**Calculated mean nearest-neighbour distance and density of crystals that contain germanium**

Calculated values of the mean nearest-neighbour distance and density are given below for 8 crystals that contain germanium. They were obtained with HSE12s, using the unnamed plane-wave code.

```
crystal           mean nearest-neighbour distance (Å)  density (g/cm³)
HfTaGe (I4/mmm)                                2.7579             13.1
Cu7Ge (Fm-3m)                                  2.6000              8.6
HfGeSe4 (I4_1/a)                               2.4583              7.0
Cu4SiGeTe6 (Cm)                                2.5550              5.8
Mg2HfGeSe6 (R3)                                2.5905              5.5
Cu2GeSe3 (Imm2)                                2.3811              5.5
Mg2SiGeSe6 (R3)                                2.4968              4.8
GeS2 (rutile)                                  2.2987              3.8
```

Among the crystals listed, HfTaGe has the largest mean nearest-neighbour distance, at 2.7579 Å, whereas the smallest mean nearest-neighbour distance, 2.2987 Å, belongs to GeS2. The density tends to be higher where the mean nearest-neighbour distance is larger. An exception is provided by Mg2HfGeSe6 and HfGeSe4. The mean nearest-neighbour distance is larger for Mg2HfGeSe6, at 2.5905 Å compared with 2.4583 Å, yet the density of Mg2HfGeSe6 is lower, at 5.5 g/cm³ compared with 7.0 g/cm³.